### The maximum atomic spin moment and band gap of sheets that contain tellurium

This table collects the maximum atomic spin moment and band gap of 6 sheets that contain tellurium. Each value was calculated in VASP 6.6.1 with r2SCAN+rVV10. Structural relaxation preceded these calculations and was performed with PBE+D3(BJ).

| crystal | form | max. spin moment of an atom (μB) | band gap (eV) |
|---|---|---|---|
| MnBi2Te2Se2 | 2 layers | 4.321 | 1.122 |
| MnBiSbTe4 | single layer | 4.317 | 0.772 |
| MnBi2Te4 | parallel, Te over Bi | 4.332 | 0.715 |
| CrGeTe3 | 2 layers | 3.270 | 0.520 |
| VTe2 | 3 layers | 1.529 | 0.000 |
| CeTe3 | single layer | 0.896 | 0.000 |

- A crystal with a larger band gap usually also has a larger maximum atomic spin moment, with some exceptions.
- The comparison of MnBi2Te2Se2 with MnBi2Te4 departs from the trend: the band gap is 1.122 eV for MnBi2Te2Se2 and 0.715 eV for MnBi2Te4, but the maximum atomic spin moment is 4.321 μB and 4.332 μB, so MnBi2Te2Se2 has the smaller value.
- The 3 crystals that contain bismuth have a mean maximum atomic spin moment of 4.323 μB, while the others average 1.898 μB.
- Among these crystals, MnBi2Te4 has the largest maximum atomic spin moment, at 4.332 μB, and CeTe3 the smallest, at 0.896 μB.